This table holds minimum optical phonon frequency, maximum zone-centre phonon frequency without LO shift, mean nearest-neighbour distance and density for 15 crystals of space group C2. The calculations used MACE-MPA-0 as implemented in MACE 0.3.16.

\begin{tabular}{lrrrr}
\hline
crystal & min. optical phonon at Γ (cm⁻¹) & max. phonon at Γ, no LO shift (cm⁻¹) & mean nearest-neighbour distance (Å) & density (g/cm³) \\
\hline
Si2CO6 & 133 & 1141.5 & 1.50 & 2.83 \\
Zr2GeO6 & 71 & 840.3 & 1.86 & 3.02 \\
Nb2S5 & 36 & 393.8 & 2.32 & 3.04 \\
K2FeCoSe4 & 43 & 256.2 & 2.58 & 3.93 \\
ZnSi2SnO7 & 21 & 1094.2 & 1.71 & 4.54 \\
KLiTaNbO6 & 45 & 747.6 & 2.06 & 4.73 \\
MgGe2SnO7 & 29 & 911.1 & 1.82 & 4.80 \\
NaLiTaNbO6 & 51 & 735.3 & 2.02 & 4.90 \\
HfZnSi2O7 & -29 & 1067.5 & 1.71 & 5.22 \\
BaSrAg4O4 & 31 & 492.9 & 2.19 & 6.21 \\
Nb8AsP7 & 109 & 286.6 & 2.52 & 6.81 \\
Hf3Si3N8 & 80 & 855.6 & 1.80 & 7.35 \\
Zn2HgO3 & 47 & 472.0 & 2.05 & 7.39 \\
ZrWBi2O8 & 60 & 768.6 & 2.03 & 8.14 \\
HfTiGa2As2 & 54 & 199.4 & 2.70 & 8.56 \\
\hline
\end{tabular}

- The maximum zone-centre phonon frequency without LO shift is highest for Si2CO6, with 1141.5 cm⁻¹, and lowest for HfTiGa2As2, with 199.4 cm⁻¹.
- In most cases, the crystal with the higher maximum zone-centre phonon frequency without LO shift has the smaller mean nearest-neighbour distance.
- Compare KLiTaNbO6 and NaLiTaNbO6. KLiTaNbO6 has a higher maximum zone-centre phonon frequency without LO shift (747.6 cm⁻¹, against 735.3 cm⁻¹ for NaLiTaNbO6), but a larger mean nearest-neighbour distance (2.06 Å, against 2.02 Å).
- Of the crystals, 4 contain silicon. Their mean maximum zone-centre phonon frequency without LO shift is 1039.7 cm⁻¹, against 554.9 cm⁻¹ for the others.

The table lists phonon frequencies. A negative entry is an imaginary frequency. It shows that the structure is not stable in this form. These calculations do not show whether all of these crystals can be made. Some exist only on paper.